Each row of the table is one of 19 films with (110) faces that contain phosphorus, with its minimum direct gap and ionisation energy as obtained from PBEsol calculations in VASP 6.6.1.

```json
[
  {"crystal": "Cd2Ge2As3P(110)", "crystal structure": "–", "film": "8 Å, P at the surface", "minimum direct gap (eV)": 0.8, "ionisation energy (eV)": 5.130},
  {"crystal": "Al7As5P2(110)", "crystal structure": "–", "film": "14 Å, P at the surface", "minimum direct gap (eV)": 1.3, "ionisation energy (eV)": 5.417},
  {"crystal": "CdGeP2(110)", "crystal structure": "I-42d", "film": "4.0 Å", "minimum direct gap (eV)": 1.2, "ionisation energy (eV)": 5.650},
  {"crystal": "AlInP2(110)", "crystal structure": "I-42d", "film": "4.0 Å", "minimum direct gap (eV)": 2.1, "ionisation energy (eV)": 5.736},
  {"crystal": "BaLi4P2(110)", "crystal structure": "I4_1/amd", "film": "6.6 Å", "minimum direct gap (eV)": 1.1, "ionisation energy (eV)": 3.251},
  {"crystal": "Be5Sn5As4P6(110)", "crystal structure": "–", "film": "10 Å, As at the surface", "minimum direct gap (eV)": 0.4, "ionisation energy (eV)": 4.920},
  {"crystal": "AlGaInSb2P(110)", "crystal structure": "C222_1", "film": "5.7 Å", "minimum direct gap (eV)": 0.9, "ionisation energy (eV)": 4.425},
  {"crystal": "CdSiP2(110)", "crystal structure": "I-42d", "film": "18.0 Å", "minimum direct gap (eV)": 1.2, "ionisation energy (eV)": 5.487},
  {"crystal": "LiZn2CuP2(110)", "crystal structure": "–", "film": "8 Å, Cu at the surface", "minimum direct gap (eV)": 0.6, "ionisation energy (eV)": 4.555},
  {"crystal": "Ga2AsP(110)", "crystal structure": "I-42d", "film": "5.9 Å", "minimum direct gap (eV)": 0.5, "ionisation energy (eV)": 5.180},
  {"crystal": "ScPO4(110)", "crystal structure": "I4_1/amd", "film": "7.0 Å", "minimum direct gap (eV)": 4.2, "ionisation energy (eV)": 7.820},
  {"crystal": "GaP(110)", "crystal structure": "zinc blende", "film": "3.9 Å", "minimum direct gap (eV)": 2.0, "ionisation energy (eV)": 5.572},
  {"crystal": "CdSnP2(110)", "crystal structure": "I-42d", "film": "6.3 Å", "minimum direct gap (eV)": 0.7, "ionisation energy (eV)": 5.272},
  {"crystal": "Sr2InPO6(110)", "crystal structure": "Fm-3m", "film": "10.9 Å", "minimum direct gap (eV)": 0.2, "ionisation energy (eV)": 5.257},
  {"crystal": "BPC2(110)", "crystal structure": "P222_1", "film": "11.4 Å", "minimum direct gap (eV)": 0.4, "ionisation energy (eV)": 5.046},
  {"crystal": "Al3P2N(110)", "crystal structure": "–", "film": "12 Å, N at the surface", "minimum direct gap (eV)": 0.5, "ionisation energy (eV)": 4.831},
  {"crystal": "Al5P3N2(110)", "crystal structure": "–", "film": "10 Å, N at the surface", "minimum direct gap (eV)": 0.3, "ionisation energy (eV)": 4.784},
  {"crystal": "GaInP2(110)", "crystal structure": "I-42d", "film": "4.0 Å", "minimum direct gap (eV)": 2.0, "ionisation energy (eV)": 5.505},
  {"crystal": "LuPO4(110)", "crystal structure": "I4_1/amd", "film": "9.6 Å", "minimum direct gap (eV)": 4.7, "ionisation energy (eV)": 7.568}
]
```

At 4.7 eV, the minimum direct gap of LuPO4(110) is the largest in this set, while Sr2InPO6(110) has the smallest minimum direct gap, 0.2 eV. In this table, a higher ionisation energy mostly goes along with a larger minimum direct gap. This does not hold for Sr2InPO6(110) and BaLi4P2(110). Although Sr2InPO6(110) has the higher ionisation energy of the two (5.257 eV against 3.251 eV), its minimum direct gap is smaller, at 0.2 eV against 1.1 eV. A further exception concerns BPC2(110) and AlGaInSb2P(110). BPC2(110) has the higher ionisation energy of the two (5.046 eV against 4.425 eV), yet its minimum direct gap of 0.4 eV is smaller than the 0.9 eV of AlGaInSb2P(110). If only the 3 crystals that contain oxygen are considered, the mean minimum direct gap is 3.0 eV. The remaining crystals give a mean of 1.0 eV.